## A comparison of formation energy, effective hole mass and density in crystals of space group Pmma that contain oxygen

This table reports calculated formation energy, effective hole mass and density for 10 crystals of space group Pmma that contain oxygen. All values come from PBE calculations performed in VASP.

```json
[
  {"crystal": "CaPbO2", "formation energy (eV/atom)": -1.924, "hole mass (mₑ)": 0.348, "density (g/cm³)": 6.927},
  {"crystal": "LaTiNO2", "formation energy (eV/atom)": -2.681, "hole mass (mₑ)": 0.465, "density (g/cm³)": 6.186},
  {"crystal": "Li2BiSbO4", "formation energy (eV/atom)": -1.450, "hole mass (mₑ)": 0.550, "density (g/cm³)": 6.183},
  {"crystal": "LaHfNO2", "formation energy (eV/atom)": -2.750, "hole mass (mₑ)": 0.620, "density (g/cm³)": 8.464},
  {"crystal": "LuYAl2O6", "formation energy (eV/atom)": -3.315, "hole mass (mₑ)": 0.996, "density (g/cm³)": 6.705},
  {"crystal": "LuScAl2O6", "formation energy (eV/atom)": -3.250, "hole mass (mₑ)": 1.171, "density (g/cm³)": 6.175},
  {"crystal": "MgHfAl2O6", "formation energy (eV/atom)": -3.002, "hole mass (mₑ)": 1.211, "density (g/cm³)": 6.036},
  {"crystal": "NaLaZr2O6", "formation energy (eV/atom)": -3.215, "hole mass (mₑ)": 1.873, "density (g/cm³)": 5.305},
  {"crystal": "Sc2TaNbO8", "formation energy (eV/atom)": -3.107, "hole mass (mₑ)": 2.205, "density (g/cm³)": 5.595},
  {"crystal": "MgZnSnO4", "formation energy (eV/atom)": -1.888, "hole mass (mₑ)": 2.829, "density (g/cm³)": 5.368}
]
```

An inverse relation between density and effective hole mass is apparent. Crystals whose density is higher generally have a smaller effective hole mass, though not in every case. An exception is LaHfNO2. Its density (8.464 g/cm³) is higher than that of LaTiNO2 (6.186 g/cm³), yet its effective hole mass, 0.620 mₑ, is larger than the 0.465 mₑ of LaTiNO2. Among the crystals in the table, MgZnSnO4 has the largest effective hole mass, at 2.829 mₑ, and CaPbO2 has the smallest effective hole mass, at 0.348 mₑ.

It is known that PBE slightly overestimates volumes and, accordingly, underestimates densities.